**Crystals with the cubic perovskite structure: lattice parameter a and density**

Below are calculated values of lattice parameter a and density for 10 crystals with the cubic perovskite structure. The calculations used PBE in VASP 6.6.1. The mean atomic mass is not a calculated result. It follows from the formula.

```
crystal  a (Å)  density (g/cm³)  mean atomic mass (u)
KZnF3    4.132              3.8                  32.3
ZnAuS3   4.817              5.3                  71.7
CaNdAu3  5.229              9.0                 155.0
NbSiB3   3.853              4.5                  30.7
TiInSe3  5.031              5.2                  79.9
NaCuH3   3.505              3.5                  17.9
FeBiSe3  4.797              7.5                 100.3
LiCrF3   4.089              2.8                  23.2
MgAuI3   5.683              5.5                 120.4
ZrFeS3   4.408              4.7                  48.6
```

MgAuI3 has the largest lattice parameter a in the table, at 5.683 Å. NaCuH3 has the smallest, at 3.505 Å. The lattice parameter a and the mean atomic mass tend to rise together. Some crystals do not follow this. ZnAuS3 and FeBiSe3 do not fit the tendency. The lattice parameter a is 4.817 Å for ZnAuS3 and 4.797 Å for FeBiSe3. The mean atomic mass is 71.7 u for ZnAuS3 and 100.3 u for FeBiSe3, so the mean atomic mass of ZnAuS3 is lower. The 3 crystals that contain gold have a mean lattice parameter a of 5.243 Å. The others have a mean of 4.259 Å. Volumes from PBE tend to be slightly too large. The densities are then slightly too low.